## Longitudinal speed of sound, volume per atom and minimum optical phonon frequency of crystals of four elements

The table below lists the longitudinal speed of sound, volume per atom and minimum optical phonon frequency of 11 crystals of four elements, as calculated with PET-OMAD-S in UPET.

```
crystal,longitudinal speed of sound (km/s),volume per atom (Å³),min. optical phonon at Γ (cm⁻¹)
SrCaCd4As4 (C2/m),3.870,24.265,44.82
HfTaNb2N4 (P2/m),6.627,10.687,-238.67
Zr2VWN4 (Cm),7.195,10.677,139.80
HfTaNb2C4 (I-4m2),6.596,11.261,135.08
Hf2NbCN2 (Imm2),6.300,11.344,126.99
YSc2AlN4 (C2/m),8.661,11.334,-43.97
Mg3Cd3Se5S (P3m1),3.938,26.550,22.38
BeCd4Te3Se2 (Cm),3.473,28.962,28.79
AlGa2InSb4 (Cm),3.907,30.123,33.88
NbNiRuSi2 (I-4m2),6.292,13.651,112.09
TaNbW2O8 (Cmm2),6.660,11.416,127.39
```

YSc2AlN4 is found to have the highest longitudinal speed of sound in the table (8.661 km/s), while BeCd4Te3Se2 has the lowest (3.473 km/s). As a rule, the crystals with the larger volume per atom are those with the lower longitudinal speed of sound. This does not hold for YSc2AlN4 and HfTaNb2N4. The volume per atom of YSc2AlN4 is larger (11.334 Å³ against 10.687 Å³), but its longitudinal speed of sound is higher (8.661 km/s against 6.627 km/s).

In the table of phonon frequencies, imaginary frequencies are listed as negative numbers. Where they are present, the structure is taken to be unstable in the given form.